# Computed surface energy and minimum direct gap across films that contain arsenic

For 12 films that contain arsenic we calculated the surface energy and minimum direct gap with PBE in VASP, and the results are in the table below.

```
crystal,crystal structure,film,surface energy (J/m²),minimum direct gap (eV)
Mg2As2O7(110),C2/m,10.3 Å,0.418,3.18
Ga2AsP(11-20),P3m1,4.0 Å,0.448,1.90
Al4GaSb4As(010),Cm,4.3 Å,0.445,1.48
Al2Ga2AsN3(010),Cm,5.1 Å,0.740,1.13
Ga3SbAsP(11-20),P3m1,8.2 Å,0.453,1.11
Al2GaSb2As(100),Imm2,8.6 Å,0.516,1.10
AlGa2SbAs2(010),Cm,8.4 Å,0.534,1.10
In3SbAsP(010),Imm2,4.4 Å,0.342,0.96
AlInSbAs(11-20),R3m,8.8 Å,0.479,0.93
Ga5As2P3(11-20),R3m,5.9 Å,0.690,0.66
GaBAs2(11-20),R3m,11.2 Å,0.390,0.65
Ga5Sb4As(100),I-4m2,8.7 Å,0.453,0.40
```

Sorting by minimum direct gap does not bring the surface energy into any recognisable order. The minimum direct gap hardly differs between Ga5As2P3(11-20) (0.66 eV) and GaBAs2(11-20) (0.65 eV). The surface energy does, though: 0.690 J/m² for Ga5As2P3(11-20), 0.390 J/m² for GaBAs2(11-20).